# Table of volume per atom and formation energy for crystals of space group I4/mmm

We calculated the volume per atom and formation energy of 12 crystals of space group I4/mmm with r2SCAN, using VASP, and the results are given below. The mean atomic mass was derived from the formula rather than computed.

| crystal | volume per atom (Å³) | formation energy (eV/atom) | mean atomic mass (u) |
|---|---|---|---|
| Ba2NbO4 | 16.1 | -3.072 | 62 |
| Ba4Sb2O | 36.5 | -1.798 | 116 |
| K2La2Si3O10 | 11.5 | -2.972 | 35 |
| Nb2W3 | 16.6 | -0.047 | 147 |
| Cu2Pt | 12.8 | -0.135 | 107 |
| CoNi2Si6 | 12.7 | -0.412 | 38 |
| Zr2Cu | 19.3 | -0.137 | 82 |
| Zn2Ge2Pb | 20.3 | 0.147 | 97 |
| Cu8Ru | 11.8 | 0.134 | 68 |
| Cs2AgAuCl6 | 29.6 | -1.315 | 78 |
| Fe4Ni4Ir | 11.7 | -0.052 | 72 |
| Bi2TeO2 | 20.4 | -0.978 | 116 |

A larger volume per atom tended to go with a higher mean atomic mass. Cs2AgAuCl6 and Nb2W3 went against this. Cs2AgAuCl6 had the larger volume per atom, 29.6 Å³ against 16.6 Å³, but its mean atomic mass, 78 u, was lower than the 147 u of Nb2W3. At the top of the range in volume per atom stood Ba4Sb2O with 36.5 Å³, and at the bottom K2La2Si3O10 with 11.5 Å³.